The following table gives the band gap and density of 8 crystals that contain lithium. The values are results of vdW-DF3-opt2 calculations carried out in Quantum ESPRESSO.

| crystal | structure | band gap (eV) | density (g/cm³) |
|---|---|---|---|
| LiPd | CsCl type | 0.00 | 7.3 |
| BaCaLi2Bi2 | P-3m1 | 0.18 | 5.9 |
| Li2HfF6 | P-31m | 7.62 | 5.2 |
| LiIO3 | P6_3 | 3.05 | 4.7 |
| Li2Ga2TeSe3 | C2 | 1.90 | 4.4 |
| LiNbO3 | P4mm | 1.88 | 3.9 |
| Li2GeSe3 | Cm | 0.00 | 3.8 |
| Li2Ga2TeS3 | C2 | 2.36 | 3.6 |

The highest density belongs to LiPd (7.3 g/cm³) and the lowest to Li2Ga2TeS3 (3.6 g/cm³). The density and the band gap show no evident connection here.